## Point defects in crystals that contain silver: distance to the site's neighbours and change in volume per atom

Below are 10 point defects in crystals that contain silver. For each, distance to the site's neighbours and change in volume per atom were calculated with LDA, using SIESTA 5.4.2.

```
crystal   crystal structure                                          defect  mean distance to neighbours (Å)  change in volume (%)
Ag2O                   Cmme  25% N, +1.6% biaxial strain in the (110) plane                           1.9816                  −2.0
Ag3SbS3                 R3c                       N-doped, cell of 28 atoms                           2.1058                  −3.1
In5AgS8               F-43m                                          10% Zn                           2.5097                  −1.9
AgI               rock salt                                         6.25% S                           2.5480                  −1.8
MgAgSb         half-Heusler                      Si-doped, cell of 24 atoms                           2.6124                  −2.4
SrAgAs             P6_3/mmc                                        12.5% Cd                           2.6189                   0.7
AlAgTe2                R-3m                      Sb-doped, cell of 28 atoms                           2.8138                  −0.3
CuAg5Sn2             P2_1/m                                        12.5% Bi                           2.9642                   1.2
Ag2AuSn                P3m1                                        12.5% Cd                           2.9942                   1.3
In4Ag3                 Amm2                                        12.5% Cd                           3.0063                  −0.7
```

In4Ag3 with 12.5% Cd has the largest distance to the site's neighbours in the table, 3.0063 Å. The smallest distance to the site's neighbours belongs to Ag2O with 25% N, with 1.9816 Å. Sorted by distance to the site's neighbours, the crystals show a mostly rising change in volume per atom. A crystal with a larger distance to the site's neighbours usually has a larger change in volume per atom. Compare Si-doped MgAgSb and In5AgS8 with 10% Zn. For Si-doped MgAgSb, the distance to the site's neighbours is 2.6124 Å, for In5AgS8 with 10% Zn it is 2.5097 Å. So the distance to the site's neighbours of Si-doped MgAgSb is larger. But the change in volume per atom of Si-doped MgAgSb, −2.4 %, is smaller than that of In5AgS8 with 10% Zn, −1.9 %. The distance to the site's neighbours is almost equal for Si-doped MgAgSb (2.6124 Å) and SrAgAs with 12.5% Cd (2.6189 Å). The change in volume per atom is not: −2.4 % for Si-doped MgAgSb, 0.7 % for SrAgAs with 12.5% Cd.